The numbers below are calculated, not measured. They give mean nearest-neighbour distance and surface energy for 18 films with (001) faces, from PET-OMAD-S runs in UPET.

\begin{tabular}{lrrrr}
\hline
crystal & crystal structure & film & mean nearest-neighbour distance (Å) & surface energy (J/m²) \\
\hline
Hf3C2N(001) & Immm & 19.4 Å & 2.23 & 4.09 \\
Ta2NbC3(001) & Immm & 9.5 Å & 2.16 & 3.52 \\
NbIrSi(001) & Pnma & 10.9 Å & 2.47 & 2.88 \\
Pt2Mo(001) & Immm & 4.1 Å & 2.69 & 2.63 \\
TiSi(001) & Pnma & 12.4 Å & 2.46 & 2.49 \\
HfPtSi(001) & Pnma & 15.1 Å & 2.54 & 2.40 \\
NbPdSi(001) & Pnma & 7.5 Å & 2.49 & 2.35 \\
AlGaO3(001) & C2/m & 22.0 Å & 1.84 & 2.09 \\
HfNbN2(001) & Pmmn & 15.8 Å & 2.19 & 2.01 \\
Cu5Pt(001) & P2/m & 12.5 Å & 2.52 & 1.76 \\
ScZr2C3(001) & I4/mmm & 13.8 Å & 2.28 & 1.69 \\
HfO2(001) & P2\_1/c & 5.2 Å & 1.97 & 1.39 \\
In3Ru(001) & P4\_2/mnm & 3.7 Å & 2.67 & 1.38 \\
OsSbS(001) & P2\_1/c & 11.6 Å & 2.38 & 1.26 \\
Zr2TiN3(001) & I4/mmm & 6.8 Å & 2.16 & 1.19 \\
FeSb2(001) & Pnnm & 7.8 Å & 2.46 & 1.18 \\
MgF2(001) & Pa-3 & 10.0 Å & 1.96 & 0.86 \\
AgCl(001) & rock salt & 16.3 Å & 2.69 & 0.18 \\
\hline
\end{tabular}

I looked for a relation between mean nearest-neighbour distance and surface energy. In this table there isn't a clear one. The mean nearest-neighbour distance is almost equal for NbIrSi(001) (2.47 Å) and FeSb2(001) (2.46 Å). The surface energy is not. It is 2.88 J/m² for NbIrSi(001) and 1.18 J/m² for FeSb2(001).